The ionisation energy and electron affinity of 15 films with (010) faces are collected here. Each value is the result of a calculation with RPBE in SIESTA. The structures were relaxed with a different method, PBEsol, before these calculations.

| crystal | crystal structure | film | ionisation energy (eV) | electron affinity (eV) |
|---|---|---|---|---|
| NbGaO4(010) | Cmmm | 10.0 Å | 7.0 | 5.320 |
| HfSnO4(010) | P2_1/m | 6.9 Å | 6.5 | 3.659 |
| NbVO5(010) | Cm | 5.6 Å | 6.2 | 4.405 |
| ZnGeN2(010) | P2_1/c | 6.4 Å | 5.6 | 3.924 |
| GeSn2N4(010) | P2_1/m | 8.3 Å | 5.4 | 5.220 |
| TiO2(010) | P2_1/c | 7.3 Å | 5.3 | 3.408 |
| MgZn3O4(010) | Cm | 4.9 Å | 5.3 | 3.101 |
| Si2GeC(010) | Cm | 8.5 Å | 4.7 | 4.624 |
| SiC(010) | Cm | 4.3 Å | 4.6 | 4.559 |
| ScInN2(010) | Pna2_1 | 10.6 Å | 4.1 | 2.292 |
| ZrP2(010) | Pnma | 5.2 Å | 3.9 | 3.863 |
| Sc2AlN3(010) | C2/c | 13.9 Å | 3.6 | 3.103 |
| Ti3SeS2(010) | Cm | 6.5 Å | 3.4 | 3.378 |
| YScN2(010) | C2/m | 8.3 Å | 2.3 | 1.982 |
| Sr2Si(010) | Pnma | 10.2 Å | 1.5 | 0.996 |

At one end of the electron affinity column stands NbGaO4(010) with 5.320 eV. At the other end stands Sr2Si(010) with 0.996 eV. The electron affinity mostly follows the ionisation energy. A higher ionisation energy usually comes with a larger electron affinity. HfSnO4(010) and Si2GeC(010) go against this. Although HfSnO4(010) has the higher ionisation energy of the two (6.5 eV and 4.7 eV), its electron affinity of 3.659 eV is smaller than the 4.624 eV of Si2GeC(010). Likewise, MgZn3O4(010) has a higher ionisation energy than ZrP2(010) (5.3 eV against 3.9 eV), while its electron affinity is smaller (3.101 eV against 3.863 eV). The mean electron affinity is 2.459 eV for the 3 crystals that contain scandium and 3.871 eV for all others.